This entry covers 13 aluminium-doped crystals. Their change in volume per atom and substitution energy come from PBEsol calculations run in VASP 6.6.1.

| crystal | crystal structure | defect | change in volume (%) | substitution energy (eV) |
|---|---|---|---|---|
| Cu2HgSnS4 | I-42m | Al-doped, cell of 32 atoms | -1.98 | -1.49 |
| Si4Sn | R3m | Al-doped, cell of 30 atoms | -1.34 | 0.03 |
| In2Pt | antifluorite | Al-doped, cell of 24 atoms | -1.19 | -0.33 |
| Mg2CdSnSe4 | P4/mmm | Al-doped, cell of 32 atoms | -0.88 | -0.12 |
| GaIr | CsCl type | Al-doped, cell of 32 atoms | -0.14 | -0.97 |
| Ga4In2As5P | Pmm2 | Al-doped, cell of 24 atoms | 0.04 | -0.28 |
| MgZnO2 | P3m1 | Al-doped, cell of 32 atoms | 0.06 | -2.48 |
| MgScGaO4 | R3m | Al-doped, cell of 28 atoms | 0.20 | 0.19 |
| NiSi | Pmmn | Al-doped, cell of 32 atoms | 0.47 | -0.16 |
| SrAuSi3 | I4mm | Al-doped, cell of 25 atoms | 0.94 | 0.08 |
| NbSi3C4 | P3m1 | Al-doped, cell of 32 atoms | 1.05 | 0.53 |
| Zn4BeTe4Se | R3m | Al-doped, cell of 30 atoms | 1.17 | 1.31 |
| Co2NiRuSi8 | P4/mmm | Al-doped, cell of 24 atoms | 3.98 | 2.24 |

Looking at the change in volume per atom, Al-doped Cu2HgSnS4 is at the low end of the table with -1.98 % and Al-doped Co2NiRuSi8 at the high end with 3.98 %. As a rule, the substitution energy and the change in volume per atom go up together here, though not in every case. Al-doped Si4Sn and Al-doped MgZnO2 go against this: Al-doped Si4Sn has a substitution energy of 0.03 eV and Al-doped MgZnO2 one of -2.48 eV, but the change in volume per atom is -1.34 % for Al-doped Si4Sn and 0.06 % for Al-doped MgZnO2, so that of Al-doped Si4Sn is smaller. The 3 crystals that contain tin have a mean change in volume per atom of -1.40 %, the others one of 0.66 %.

The defect energies are for neutral defects and for atoms exchanged with the pure elements.